**Elastic constant C33, transverse speed of sound and elastic constant C13 for a set of crystals of space group P6_3/mmc**

We ran SevenNet-0 calculations in SevenNet for 13 crystals of space group P6_3/mmc and report their elastic constant C33, transverse speed of sound and elastic constant C13 in the following table.

<table>
<tr><th>crystal</th><th>C33 (GPa)</th><th>transverse speed of sound (km/s)</th><th>C13 (GPa)</th></tr>
<tr><td>Ti3Al3C5</td><td>322</td><td>5.42</td><td>106.2</td></tr>
<tr><td>Nb3Al3C5</td><td>291</td><td>4.27</td><td>121.6</td></tr>
<tr><td>TaB2</td><td>580</td><td>3.36</td><td>192.7</td></tr>
<tr><td>Zr2SeC</td><td>273</td><td>3.19</td><td>94.9</td></tr>
<tr><td>Zr2AlC</td><td>198</td><td>2.95</td><td>99.0</td></tr>
<tr><td>Ni2Mo</td><td>367</td><td>2.65</td><td>178.6</td></tr>
<tr><td>Ti2GaCo3</td><td>277</td><td>2.39</td><td>142.8</td></tr>
<tr><td>LaNbGe3</td><td>122</td><td>1.99</td><td>61.9</td></tr>
<tr><td>ScTlS2</td><td>89</td><td>1.76</td><td>27.8</td></tr>
<tr><td>Pb3BPO3</td><td>72</td><td>1.61</td><td>34.1</td></tr>
<tr><td>LiTaTe2</td><td>74</td><td>1.53</td><td>34.6</td></tr>
<tr><td>TiNi2Sb</td><td>191</td><td>1.45</td><td>111.9</td></tr>
<tr><td>Cu2AuSn3</td><td>110</td><td>1.33</td><td>61.5</td></tr>
</table>

In most cases, the crystal with the higher transverse speed of sound also has the higher elastic constant C33. Against the tendency, the elastic constant C33 of ScTlS2 is lower than that of TiNi2Sb (89 GPa against 191 GPa), even though ScTlS2 has the higher transverse speed of sound (1.76 km/s against 1.45 km/s). Comparing Pb3BPO3 with Cu2AuSn3 gives another case of this kind. The transverse speed of sound is higher for Pb3BPO3, 1.61 km/s against 1.33 km/s for Cu2AuSn3, but the elastic constant C33 of Pb3BPO3, at 72 GPa, is lower than the 110 GPa found for Cu2AuSn3. Averaged over the 3 crystals that contain aluminium, the transverse speed of sound is 4.21 km/s. For the rest it is 2.13 km/s. The highest transverse speed of sound belongs to Ti3Al3C5, at 5.42 km/s. The lowest belongs to Cu2AuSn3, at 1.33 km/s.